**Point defects in crystals that contain copper: substitution energy, change in volume per atom and distance to the site's neighbours**

We calculated the substitution energy, change in volume per atom and distance to the site's neighbours of 12 point defects in crystals that contain copper with PBE. The runs were done in Quantum ESPRESSO 7.5. The table shows the results.

\begin{tabular}{lrrrrr}
\hline
crystal & crystal structure & defect & substitution energy (eV) & change in volume (\%) & mean distance to neighbours (Å) \\
\hline
Ba2LaCu3O7 & Pmmm & N-doped, cell of 26 atoms & 4.2 & 0.0 & 1.90 \\
CrCuGe2O6 & R3 & Co-doped, cell of 40 atoms & 2.1 & 0.1 & 2.12 \\
Ti2GaCuO6 & R3 & Hg-doped, cell of 40 atoms & 3.8 & 3.5 & 2.34 \\
InCuO2 & P6\_3/mmc & Pb-doped, cell of 32 atoms & 1.9 & 2.8 & 2.36 \\
AlCuRu & half-Heusler & Sn-doped, cell of 24 atoms & 0.6 & 1.7 & 2.53 \\
CuAgBr2 & R3m & Mn-doped, cell of 28 atoms & 0.7 & 0.0 & 2.54 \\
NiCu & P4/mmm & Pt-doped, cell of 32 atoms & -0.5 & 1.2 & 2.56 \\
TiGaCu6 & P4/mmm & Li-doped, cell of 32 atoms & 0.3 & -0.6 & 2.61 \\
ZnCu & CsCl type & In-doped, cell of 32 atoms & 0.5 & 2.0 & 2.66 \\
Li2CuP & P6\_3/mmc & Mg-doped, cell of 32 atoms & 0.9 & 1.0 & 2.72 \\
KCu4As2 & R-3m & Sn-doped, cell of 28 atoms & 0.6 & 2.3 & 2.74 \\
Al5CuWMo & P4/mmm & Pt-doped, cell of 32 atoms & 0.0 & 1.1 & 2.74 \\
\hline
\end{tabular}

The substitution energy and the distance to the site's neighbours tend to move in opposite directions. A higher substitution energy mostly goes with a smaller distance to the site's neighbours. Sn-doped KCu4As2 is an exception. Its substitution energy is higher than that of Pt-doped NiCu (0.6 eV against -0.5 eV). But its distance to the site's neighbours is larger: 2.74 Å against 2.56 Å. The trend likewise fails for Mg-doped Li2CuP and Sn-doped AlCuRu. With 0.9 eV, Mg-doped Li2CuP has a higher substitution energy than Sn-doped AlCuRu at 0.6 eV. But Mg-doped Li2CuP has a larger distance to the site's neighbours: 2.72 Å against 2.53 Å. The 4 crystals that contain oxygen have a mean substitution energy of 3.0 eV. The others have a mean of 0.4 eV.